We calculated the work function and density of states near the Fermi level of 17 films that contain zinc with r2SCAN, running the calculations in VASP 6.6.1. The table gathers the results. The geometry of each crystal comes from an earlier relaxation with PBEsol, a separate method.

\begin{tabular}{lrrrr}
\hline
crystal & crystal structure & film & work function (eV) & DOS within 0.2 eV of the Fermi level (states/eV per atom) \\
\hline
Ti2Zn(001) & I4/mmm & 21.4 Å & 3.98 & 1.08 \\
HfTiZn(001) & – & 11 Å, Hf at the surface & 4.35 & 0.67 \\
ZnCdPt2(110) & – & 8 Å, Cd at the surface & 4.56 & 0.32 \\
Hf2ZnIn4(100) & – & 10 Å, Zn at the surface & 3.95 & 0.73 \\
LaZnPd2(10-10) & P6\_3/mmc & 7.6 Å & 3.17 & 0.53 \\
Na6ZnSn2(010) & C2/m & 5.4 Å & 2.25 & 0.15 \\
ZnAl5Pd6(110) & – & 10 Å, Zn at the surface & 4.33 & 0.31 \\
BaZnPdSb2(110) & P4/nmm & 9.5 Å & 3.58 & 0.38 \\
ZnSnBi2(11-20) & R3m & 6.9 Å & 4.60 & 0.55 \\
ZnCuSe2(11-20) & R3m & 5.8 Å & 5.84 & 0.85 \\
ZnNiTe2(10-10) & P-3m1 & 14.6 Å & 4.90 & 0.57 \\
ZnGaNi2(110) & P4/mmm & 4.0 Å & 4.68 & 0.64 \\
Zn2InCdPt4(110) & – & 8 Å, In at the surface & 4.60 & 0.46 \\
ScZn2Ag3(110) & – & 7 Å, Zn at the surface & 4.17 & 0.59 \\
Zn2GaNi4Pb(110) & – & 8 Å, Pb at the surface & 4.23 & 0.56 \\
ZnNiAs2Te2(100) & Pmn2\_1 & 6.5 Å & 4.57 & 0.73 \\
La2ZnAu3(110) & – & 8 Å, Zn at the surface & 3.22 & 0.71 \\
\hline
\end{tabular}

If you look for a link between work function and density of states near the Fermi level here, you will not find a clear one. The largest work function belongs to ZnCuSe2(11-20) (5.84 eV), the smallest to Na6ZnSn2(010) (2.25 eV). A close match in work function does not mean a close match in density of states near the Fermi level. With 4.56 eV and 4.57 eV, ZnCdPt2(110) and ZnNiAs2Te2(100) are nearly equal in work function, yet their density of states near the Fermi level is 0.32 states/eV per atom and 0.73 states/eV per atom.